## The maximum atomic spin moment, mean nearest-neighbour distance and density of crystals of three elements

Calculations with PBEsol in VASP 6.6.1 supplied the maximum atomic spin moment, mean nearest-neighbour distance and density of the 6 crystals of three elements shown in the table. The mean atomic mass is given by the composition alone and requires no calculation of the crystal.

```json
[
  {"crystal": "ZnNi6Ge", "structure": "P4/mmm", "max. spin moment of an atom (μB)": 0.252, "mean nearest-neighbour distance (Å)": 2.482, "density (g/cm³)": 9.29, "mean atomic mass (u)": 61.3},
  {"crystal": "V3Mn3Pb2", "structure": "P-6m2", "max. spin moment of an atom (μB)": 1.263, "mean nearest-neighbour distance (Å)": 2.520, "density (g/cm³)": 10.24, "mean atomic mass (u)": 91.5},
  {"crystal": "VCr5Co4", "structure": "P4/mmm", "max. spin moment of an atom (μB)": 1.662, "mean nearest-neighbour distance (Å)": 2.439, "density (g/cm³)": 8.10, "mean atomic mass (u)": 54.7},
  {"crystal": "Co5Ni2Cu", "structure": "P3m1", "max. spin moment of an atom (μB)": 1.678, "mean nearest-neighbour distance (Å)": 2.426, "density (g/cm³)": 9.41, "mean atomic mass (u)": 59.4},
  {"crystal": "Fe2NiB", "structure": "Pnma", "max. spin moment of an atom (μB)": 1.823, "mean nearest-neighbour distance (Å)": 2.037, "density (g/cm³)": 8.09, "mean atomic mass (u)": 45.3},
  {"crystal": "MnNiTe2", "structure": "P-3m1", "max. spin moment of an atom (μB)": 3.340, "mean nearest-neighbour distance (Å)": 2.667, "density (g/cm³)": 8.03, "mean atomic mass (u)": 92.2}
]
```

The maximum atomic spin moment ranges from 0.252 μB for ZnNi6Ge to 3.340 μB for MnNiTe2. On the whole, the density falls as the maximum atomic spin moment rises, though the trend admits exceptions. One departure from the trend concerns V3Mn3Pb2 and ZnNi6Ge. The maximum atomic spin moment is 1.263 μB for V3Mn3Pb2 and 0.252 μB for ZnNi6Ge, while the density is 10.24 g/cm³ and 9.29 g/cm³ respectively, so the density of V3Mn3Pb2 is higher.